This table gathers change in volume per atom and distance to the site's neighbours for 17 phosphorus-doped crystals that contain sulfur. All of them came from MACE-MPA-0 calculations run in MACE 0.3.16.

| crystal | crystal structure | defect | change in volume (%) | mean distance to neighbours (Å) |
|---|---|---|---|---|
| CdSO4 | Pmn2_1 | P-doped, cell of 24 atoms | 8.330 | 2.09 |
| NaS | P6_3/mmc | P-doped, cell of 32 atoms | 1.277 | 2.13 |
| CsLaS2 | R-3m | P-doped, cell of 28 atoms | 0.900 | 2.90 |
| SrS | rock salt | P-doped, cell of 54 atoms | 0.857 | 2.99 |
| Zn6SeS5 | Cm | P-doped, cell of 24 atoms | 0.665 | 2.30 |
| MgCd3S4 | P-43m | P-doped, cell of 32 atoms | 0.565 | 2.49 |
| LiScS2 | R-3m | P-doped, cell of 52 atoms | 0.414 | 2.57 |
| Ca2ZrHfS6 | R3 | P-doped, cell of 30 atoms | 0.260 | 2.74 |
| ZnCd6Se3S4 | R3m | P-doped, cell of 42 atoms | 0.238 | 2.50 |
| HfSeS | R3m | P-doped, cell of 24 atoms | 0.141 | 2.55 |
| ZnCd4Se2S3 | R3m | P-doped, cell of 30 atoms | 0.139 | 2.50 |
| Pb4SeS3 | R-3m | P-doped, cell of 32 atoms | -0.119 | 2.94 |
| Ni2SeS | P-6m2 | P-doped, cell of 36 atoms | -0.145 | 2.29 |
| Cd2HgTeS2 | P3m1 | P-doped, cell of 24 atoms | -0.261 | 2.52 |
| CuAsS | Pnma | P-doped, cell of 48 atoms | -0.714 | 2.32 |
| Cd3Hg3Se4S2 | P3m1 | P-doped, cell of 36 atoms | -0.768 | 2.46 |
| MgZn3TeS3 | P3m1 | P-doped, cell of 32 atoms | -2.522 | 2.32 |

The largest change in volume per atom belonged to P-doped CdSO4 (8.330 %), the smallest to P-doped MgZn3TeS3 (-2.522 %). The distances to the site's neighbours did not follow the changes in volume per atom in any evident way.